Heat capacity at 300 K, Poisson's ratio and lattice parameter a of crystals with the cubic perovskite structure

Using UPET and PET-OMAD-S, we calculated the heat capacity at 300 K, Poisson's ratio and lattice parameter a of 10 crystals with the cubic perovskite structure, and the table that follows lists them for each crystal.

| crystal | isobaric heat capacity at 300 K (J/(K·mol of atoms)) | Poisson's ratio | a (Å) |
|---|---|---|---|
| CsCdF3 | 24 | 0.316 | 4.4644 |
| CsCaF3 | 23 | 0.261 | 4.4904 |
| RbZnF3 | 23 | 0.290 | 4.1077 |
| KZnF3 | 23 | 0.296 | 4.0539 |
| RbMgF3 | 23 | 0.244 | 4.0608 |
| KMgF3 | 22 | 0.237 | 3.9915 |
| BaTaO3 | 21 | 0.288 | 4.0747 |
| KTaO3 | 20 | 0.243 | 3.9851 |
| CsCaH3 | 17 | 0.144 | 4.5389 |
| KMgH3 | 15 | 0.154 | 3.9773 |

As a rule, though not without exceptions, the crystals whose Poisson's ratio is higher are also those whose heat capacity at 300 K is higher. You can see an exception in BaTaO3 and RbMgF3: BaTaO3 has the higher Poisson's ratio of the two, 0.288 compared with 0.244, and still its heat capacity at 300 K (21 J/(K·mol of atoms)) is lower than that of RbMgF3 (23 J/(K·mol of atoms)). Grouping the crystals gives the following means for the Poisson's ratio: 0.274 for the 6 that contain fluorine, and 0.207 for the remainder.